# Point defects in crystals that contain titanium: maximum shift of a host atom, density of states near the Fermi level and outward shift of the neighbours

For 8 point defects in crystals that contain titanium we now have maximum shift of a host atom, density of states near the Fermi level and outward shift of the neighbours, calculated at the r2SCAN level in the unnamed plane-wave code. They are all in the table.

\begin{tabular}{lrrrrr}
\hline
crystal & crystal structure & defect & max. shift of a host atom (Å) & DOS within 0.4 eV of the Fermi level (states/eV per atom) & mean outward shift of neighbours (Å) \\
\hline
Zr2HfTi2N5 & C2/m & Ti vacancy, cell of 29 atoms & 0.167 & 0.25 & 0.1 \\
ZrTiN2 & P4/mmm & Ti vacancy, cell of 31 atoms & 0.138 & 0.40 & 0.1 \\
Ti3CN2 & C2/m & Ti vacancy (site 2 of 4), cell of 35 atoms & 0.125 & 0.28 & 0.1 \\
Ti3VSi2C2 & P3m1 & Ti vacancy (site 2 of 3), cell of 31 atoms & 0.124 & 0.45 & 0.1 \\
ZrHfTi2N2 & Cmmm & Hf vacancy, cell of 23 atoms & 0.102 & 0.55 & 0.1 \\
Ti5Ga4 & P6\_3/mcm & Ti vacancy (14-fold site), cell of 35 atoms & 0.100 & 0.95 & 0.0 \\
Hf4Ti3IrSi8 & Pm & Hf-on-Ti antisite (site 1 of 3), cell of 32 atoms & 0.061 & 0.40 & 0.0 \\
Ti2NbAl9 & C2/m & Nb-on-Ti antisite, cell of 36 atoms & 0.018 & 0.31 & 0.0 \\
\hline
\end{tabular}

The maximum shift of a host atom runs from 0.018 Å for the Nb-on-Ti antisite in Ti2NbAl9 up to 0.167 Å for the Ti vacancy in Zr2HfTi2N5. Outward shift of the neighbours and maximum shift of a host atom tend to go up together here: where the outward shift of the neighbours is larger, the maximum shift of a host atom is mostly larger as well. Mean maximum shift of a host atom: 0.133 Å for the 4 crystals that contain nitrogen, 0.076 Å for all others.